### Table of calculated volume per atom and maximum atomic spin moment for crystals of space group Pnma

For 10 crystals of space group Pnma, the volume per atom and maximum atomic spin moment were calculated with PBE+U. The calculations were performed with VASP 6.6.1, and the results are collected in the table. Mean atomic masses were obtained from the chemical formulas rather than from the calculations.

| crystal | volume per atom (Å³) | max. spin moment of an atom (μB) | mean atomic mass (u) |
|---|---|---|---|
| VWO5 | 16.76 | 0.90 | 45.0 |
| BaYMnO4 | 13.81 | 3.73 | 49.3 |
| Eu2NiP3 | 21.35 | 6.67 | 75.9 |
| CaCoSiO4 | 12.58 | 2.73 | 27.3 |
| LaMnO3 | 12.75 | 3.89 | 48.4 |
| CrAgSiO4 | 11.67 | 2.95 | 36.0 |
| CaCrCoO4 | 10.14 | 2.94 | 30.7 |
| LiCoPO4 | 10.16 | 2.75 | 23.0 |
| NaVCrO4 | 10.53 | 2.96 | 27.1 |
| LiEuP | 21.13 | 6.73 | 63.3 |

The mean atomic masses and maximum atomic spin moments in the table are broadly correlated: crystals with a higher mean atomic mass mostly show a larger maximum atomic spin moment. One deviation from the trend is found when VWO5 is compared with NaVCrO4: with a higher mean atomic mass (45.0 u against 27.1 u), VWO5 nevertheless has a maximum atomic spin moment that is smaller (0.90 μB against 2.96 μB). The mean maximum atomic spin moment amounts to 5.38 μB for the 3 crystals that contain phosphorus and to 2.87 μB for all other crystals in the table.